Calculated mean nearest-neighbour distance and band gap of sheets that contain germanium

This table collects calculated mean nearest-neighbour distance and band gap for 7 sheets that contain germanium, obtained with PW91 as implemented in SIESTA 5.4.2.

| crystal | mean nearest-neighbour distance (Å) | band gap (eV) |
|---|---|---|
| GeBi2Te4 | 3.0771 | 1.0 |
| GeTe | 2.7726 | 1.0 |
| GeSn3Se7S | 2.6747 | 0.5 |
| CrMoGe2Te6 | 2.6523 | 0.3 |
| GeSe2 | 2.6193 | 0.0 |
| GePb3Se7S | 2.7303 | 0.0 |
| Si3GeSe7S | 2.4851 | 0.0 |

At 3.0771 Å, the mean nearest-neighbour distance of GeBi2Te4 is the largest in the table, while Si3GeSe7S has the smallest, 2.4851 Å. There is a tendency for the mean nearest-neighbour distance to be larger where the band gap is larger. Compared with GePb3Se7S, CrMoGe2Te6 has the larger band gap (0.3 eV against 0.0 eV), but its mean nearest-neighbour distance, 2.6523 Å, is smaller than the 2.7303 Å of GePb3Se7S.